**Maximum shift of a host atom and outward shift of the neighbours for a set of point defects in crystals that contain nitrogen**

Here we compare 13 point defects in crystals that contain nitrogen. For each one the table gives the maximum shift of a host atom and outward shift of the neighbours. The values come from GFN1-xTB calculations in tblite 0.8.0.

| crystal | crystal structure | defect | max. shift of a host atom (Å) | mean outward shift of neighbours (Å) |
|---|---|---|---|---|
| HfTi4N5 | C2/m | N vacancy (next to 2 Hf and 4 Ti), cell of 29 atoms | 0.11 | −0.060 |
| Al5GaAs3P2N | Cm | P-on-As antisite (site 2 of 3), cell of 36 atoms | 0.06 | −0.051 |
| V2N | P-31m | N vacancy (site 2 of 2), cell of 26 atoms | 0.06 | −0.051 |
| TiVCN | R3m | N vacancy, cell of 27 atoms | 0.12 | −0.042 |
| HfTi3CN3 | R3m | Ti-on-Hf antisite, cell of 32 atoms | 0.09 | −0.017 |
| Ti3CN2 | Immm | N-on-C antisite, cell of 30 atoms | 0.04 | 0.004 |
| Ti4CN3 | Cmmm | Ti vacancy (next to 2 C and 4 N), cell of 31 atoms | 0.11 | 0.084 |
| Ti8CN3 | P-4m2 | Ti vacancy (site 1 of 4), cell of 23 atoms | 0.14 | 0.096 |
| Ti5C2N3 | C2/m | Ti vacancy (site 1 of 3), cell of 29 atoms | 0.13 | 0.107 |
| HfTi5N6 | P-3m1 | Ti vacancy (site 3 of 3), cell of 47 atoms | 0.12 | 0.107 |
| Ti2CN | R-3m | Ti vacancy, +1.5% biaxial strain in the (0001) plane, cell of 27 atoms | 0.14 | 0.110 |
| Si5GeN8 | Pm | Ge-on-Si antisite (site 2 of 5), cell of 28 atoms | 0.13 | 0.113 |
| Ti5CN4 | C2/m | Ti vacancy (next to 6 N), cell of 29 atoms | 0.15 | 0.135 |

As a rule, a larger maximum shift of a host atom comes with a larger outward shift of the neighbours. The rule is a tendency, not a law. The N-on-C antisite in Ti3CN2 has a maximum shift of a host atom of 0.04 Å and an outward shift of the neighbours of 0.004 Å. The N vacancy in HfTi4N5 has a larger maximum shift of a host atom, 0.11 Å. Its outward shift of the neighbours, −0.060 Å, is nonetheless smaller. This pair goes against the trend. The outward shift of the neighbours of the Ti vacancy in Ti5CN4 is 0.135 Å. This is the largest value here. The smallest value belongs to the N vacancy in HfTi4N5, at −0.060 Å.